The table contains 14 point defects in crystals that contain nitrogen together with their distance to the site's neighbours and density of states near the Fermi level, which were calculated with r2SCAN in the unnamed plane-wave code.

```
crystal     crystal structure                      defect  mean distance to neighbours (Å)  DOS within 0.4 eV of the Fermi level (states/eV per atom)
VWN2                     Imm2  Nb-doped, cell of 32 atoms                            2.177                                                       0.48
Ti2AlN               P6_3/mmc  Ga-doped, cell of 32 atoms                            2.894                                                       0.43
ZrMoN2                  P-6m2   C-doped, cell of 36 atoms                            2.276                                                       0.42
TiNbCN                    R3m                    14.3% Cl                            2.491                                                       0.40
Hf5N4                    R-3m   O-doped, cell of 36 atoms                            2.348                                                       0.40
MoN                  P6_3/mmc                     6.25% W                            2.119                                                       0.40
Nb4N3                  I4/mmm  Ta-doped, cell of 35 atoms                            2.179                                                       0.37
ZrHf3Ti2N6               C2/m   V-doped, cell of 24 atoms                            2.218                                                       0.34
ZrHf2NbN4                Cmmm   F-doped, cell of 32 atoms                            2.444                                                       0.33
WN                    WC type                      25% La                            2.447                                                       0.32
Zr4Hf3N7                 C2/m   C-doped, cell of 28 atoms                            2.259                                                       0.30
HfN                 rock salt                     3.7% Zr                            2.303                                                       0.27
Zr4HfC2N3                  Cm   O-doped, cell of 30 atoms                            2.381                                                       0.25
Sc3GeN2              P6_3/mmc  As-doped, cell of 36 atoms                            2.507                                                       0.20
```

Ga-doped Ti2AlN came out with the largest distance to the site's neighbours, 2.894 Å, and MoN with 6.25% W with the smallest distance to the site's neighbours, 2.119 Å. Sorting the crystals by density of states near the Fermi level did not bring them into any recognisable order of distance to the site's neighbours. Averaged over the 3 crystals that contain titanium, the distance to the site's neighbours was 2.534 Å. For the other crystals it was 2.313 Å.